# Calculated band gap and minimum optical phonon frequency for crystals that contain sulfur

For 7 crystals that contain sulfur, the table gives the band gap and minimum optical phonon frequency as calculated with PBEsol in the unnamed code.

| crystal | structure | band gap (eV) | min. optical phonon at Γ (cm⁻¹) |
|---|---|---|---|
| YS2 | C2/m | 1.69 | 85.08 |
| ScAgS2 | R3m | 1.01 | 51.07 |
| CuInS2 | P3m1 | 0.00 | 42.03 |
| CuBiS2 | I-42d | 0.00 | −26.95 |
| CdHgTeS | R3m | 0.00 | 23.23 |
| Mg2InAgS4 | I-42m | 1.62 | 57.70 |
| CdS | NiAs type | 0.65 | 59.48 |

A higher minimum optical phonon frequency mostly goes with a larger band gap in this table. Against this tendency, CdS has a higher minimum optical phonon frequency than ScAgS2 (59.48 cm⁻¹ against 51.07 cm⁻¹) and still a smaller band gap (0.65 eV against 1.01 eV). With PBEsol, calculated band gaps usually come out smaller than the measured values. Negative entries in this phonon table are how imaginary frequencies are listed. When one appears, the structure is not stable in the form given.